For 12 point defects in crystals that contain silicon, the defect formation energy and outward shift of the neighbours were calculated with PBEsol in VASP 6.6.1. The results are given below.

| crystal | crystal structure | defect | defect formation energy (eV) | mean outward shift of neighbours (Å) |
|---|---|---|---|---|
| Be4NiSi | F-43m | Be-on-Si antisite, cell of 24 atoms | -0.85 | 0.0 |
| Si3Sn | C2/m | Sn-on-Si antisite (site 2 of 3), cell of 32 atoms | -0.35 | 0.2 |
| Si3Ge4Sn3 | R3m | Sn-on-Si antisite (next to 4 Sn), cell of 30 atoms | 0.11 | 0.2 |
| CoNi2Si6 | P-3m1 | Ni-on-Si antisite (next to 1 Co and 3 Ni), cell of 36 atoms | 0.43 | 0.1 |
| WMoSi2Ge2 | C2/m | W-on-Mo antisite, cell of 36 atoms | 0.53 | 0.0 |
| Pt4SiGe | C2/m | Ge-on-Si antisite, cell of 24 atoms | 1.08 | 0.0 |
| Ni6SiGe | P4/mmm | Ni-on-Ge antisite, cell of 32 atoms | 1.98 | 0.0 |
| ZnSiN2 | R-3m | Si-on-Zn antisite, cell of 28 atoms | 2.18 | 0.0 |
| Si6GeSn | P-42m | Ge vacancy, cell of 31 atoms | 2.48 | -0.3 |
| Si2GeN4 | R3m | Ge-on-Si antisite (6-fold site), cell of 28 atoms | 2.79 | 0.1 |
| OsSi | R3 | Si vacancy (4-fold site), +1% biaxial strain in the (111) plane, cell of 31 atoms | 2.93 | 0.0 |
| Si6GeC5 | Cm | Si-on-C antisite (site 4 of 5), cell of 24 atoms | 3.53 | 0.2 |

No consistent trend links the outward shift of the neighbours to the defect formation energy across these crystals. The largest and smallest values of defect formation energy are found for the Si-on-C antisite in Si6GeC5 (3.53 eV) and the Be-on-Si antisite in Be4NiSi (-0.85 eV) respectively. For the energies below, the defects are neutral and the pure elements serve as the source and sink of atoms.